Below you'll find the minimum direct gaps of 10 crystals that contain arsenic. Everything was calculated in VASP at the G0W0@PBE level. The atomic positions and cells were relaxed with r2SCAN first. Just to be clear, the mean atomic mass comes from the formula, not from the calculations.

| crystal | structure | minimum direct gap (eV) | mean atomic mass (u) |
|---|---|---|---|
| SrCd2As2 | P-3m1 | 0.613 | 92.5 |
| AlIn3As4 | P-43m | 0.764 | 83.9 |
| CaCd2As2 | P-3m1 | 0.706 | 82.9 |
| AlInAs2 | R3m | 1.271 | 72.9 |
| Ga3AlAs4 | P-43m | 1.588 | 67.0 |
| Al3SbAs2 | Cm | 1.675 | 58.8 |
| Al2Ga2As3P | P-4m2 | 1.862 | 56.1 |
| B3SbAs2 | Imm2 | 1.957 | 50.7 |
| AlGa2AsP2 | P3m1 | 2.157 | 50.5 |
| CaBe2As2 | P-3m1 | 2.376 | 41.6 |

Crystals with a higher mean atomic mass mostly have a smaller minimum direct gap. AlIn3As4 and CaCd2As2 don't follow the trend. The mean atomic mass of AlIn3As4 is 83.9 u, that of CaCd2As2 82.9 u, yet AlIn3As4 has the larger minimum direct gap: 0.764 eV against 0.706 eV.